Below are band gap, ionisation energy and electron affinity of 11 films that contain magnesium. All values come from HSE06 calculations run in VASP. Relaxation was done separately, with r2SCAN, ahead of these calculations.

\begin{tabular}{lrrrrr}
\hline
crystal & crystal structure & film & band gap (eV) & ionisation energy (eV) & electron affinity (eV) \\
\hline
MgScGaO4(11-20) & R3m & 6.6 Å & 4.7 & 6.9 & 2.15 \\
MgO(11-20) & wurtzite & 13.2 Å & 4.7 & 6.7 & 2.04 \\
MgTe(11-20) & wurtzite & 9.2 Å & 3.5 & 6.5 & 2.95 \\
MgZnO2(110) & P4/mmm & 17.0 Å & 3.0 & 5.5 & 2.51 \\
MgCd3O4(010) & Amm2 & 8.6 Å & 1.9 & 6.1 & 4.22 \\
KMgNiIO6(11-20) & P312 & 10.4 Å & 1.9 & 7.1 & 5.22 \\
MgHg2Te2S(11-20) & P3m1 & 6.7 Å & 1.8 & 5.9 & 4.01 \\
CaMg2Sb2(10-11) & P-3m1 & 14.2 Å & 1.5 & 5.3 & 3.74 \\
Mg2TaN3(010) & C2/m & 9.2 Å & 1.5 & 5.1 & 3.59 \\
MgScGa(110) & half-Heusler & 9.0 Å & 0.4 & 4.1 & 3.70 \\
Mg2Si(311) & antifluorite & 11.4 Å & 0.4 & 3.8 & 3.42 \\
\hline
\end{tabular}

The mean band gap is 3.2 eV among the 5 crystals that contain oxygen and 1.5 eV among the rest. Where the band gap is larger, the ionisation energy is higher in most cases. Not every pair follows this. For MgTe(11-20) the band gap is 3.5 eV, for KMgNiIO6(11-20) it is 1.9 eV, yet the ionisation energy of MgTe(11-20), at 6.5 eV, is lower than the 7.1 eV of KMgNiIO6(11-20).